A table of band gap, mean nearest-neighbour distance and formation energy for crystals that contain barium

Each row is one of 17 crystals that contain barium, with its band gap, mean nearest-neighbour distance and formation energy as calculated with PBE+D3 in CP2K.

\begin{tabular}{lrrrr}
\hline
crystal & structure & band gap (eV) & mean nearest-neighbour distance (Å) & formation energy (eV/atom) \\
\hline
Ba3Zn3P2TeO14 & P321 & 2.38 & 1.866 & -2.18 \\
Ba2SbPO6 & Fm-3m & 1.82 & 2.057 & -2.10 \\
Ba2S3 & I4\_1md & 1.44 & 2.717 & -1.78 \\
BaS2 & C2/c & 1.54 & 2.465 & -1.54 \\
BaSeS & Cc & 1.03 & 2.595 & -1.45 \\
Ba2In2HgO6 & R-3m & 0.33 & 2.165 & -1.43 \\
BaCd3O4 & Pm-3m & 0.00 & 2.520 & -1.27 \\
BaSrAu4O8 & I-4 & 1.45 & 2.127 & -1.16 \\
BaLiB3S6 & Cc & 2.85 & 1.985 & -1.03 \\
BaSrLi2B6S12 & P1 & 2.83 & 1.978 & -1.02 \\
BaAs2 & P6/mmm & 0.00 & 2.946 & -0.78 \\
BaSrHgBi2 & Ima2 & 0.00 & 3.197 & -0.69 \\
BaSr3Hg2Bi4 & Cm & 0.00 & 3.182 & -0.67 \\
BaAu2Se2 & I4/mmm & 0.00 & 2.913 & -0.67 \\
BaAu2 & P6/mmm & 0.00 & 3.034 & -0.64 \\
BaSiGe & R3m & 0.00 & 2.826 & -0.35 \\
BaSrCd2 & Heusler & 0.00 & 3.593 & -0.31 \\
\hline
\end{tabular}

On the whole, mean nearest-neighbour distance and formation energy go up together, in the sense that crystals whose mean nearest-neighbour distance is larger mostly have a higher formation energy. Not every pair fits. With 2.717 Å, Ba2S3 has a larger mean nearest-neighbour distance than BaSrLi2B6S12 (1.978 Å), and still its formation energy of -1.78 eV/atom is lower than that of BaSrLi2B6S12, -1.02 eV/atom. Here's one grouping: 5 crystals that contain oxygen, with a mean formation energy of -1.63 eV/atom, and the others, with a mean of -0.91 eV/atom. If we look down the formation energy column, BaSrCd2 has the highest formation energy, -0.31 eV/atom, while Ba3Zn3P2TeO14 has the lowest formation energy, -2.18 eV/atom.